The table lists the change in volume per atom and distance to the site's neighbours of 11 point defects in crystals that contain indium, as calculated with PBEsol in Quantum ESPRESSO.

| crystal | crystal structure | defect | change in volume (%) | mean distance to neighbours (Å) |
|---|---|---|---|---|
| Ga2InCuO4 | P-6m2 | 25% As | 19.406 | 2.7590 |
| Li2InPd | F-43m | Ga-doped, cell of 32 atoms | -1.710 | 2.6046 |
| AlGa3In2P6 | Cm | 16.7% Si | 1.370 | 2.4539 |
| GaInAsN | Pmm2 | 25% Si, −2% biaxial strain in the (100) plane | -2.848 | 2.4177 |
| GaIn7N8 | P3m1 | 4.76% Pb | 0.878 | 2.2162 |
| Ti3InC | Pm-3m | 16.7% Ta | 1.149 | 2.1556 |
| Sc3InN4 | R-3m | Ge-doped, cell of 32 atoms | -1.957 | 2.1317 |
| MgAlInO4 | Imma | Zn-doped, cell of 28 atoms | 1.452 | 2.0968 |
| Ga3InN4 | P3m1 | O-doped, cell of 32 atoms | 0.306 | 2.0950 |
| Zn2In2CdO6 | R3m | 25% Ga | -0.273 | 1.9589 |
| ScAl2InO6 | R3 | 12.5% Si | -0.659 | 1.8168 |

Of all crystals listed, Ga2InCuO4 with 25% As has the largest distance to the site's neighbours (2.7590 Å), while ScAl2InO6 with 12.5% Si has the smallest (1.8168 Å). Within this table, the change in volume per atom and the distance to the site's neighbours appear to be unrelated. The 5 crystals that contain gallium have a mean distance to the site's neighbours of 2.3884 Å, while the others have a mean of 2.1274 Å.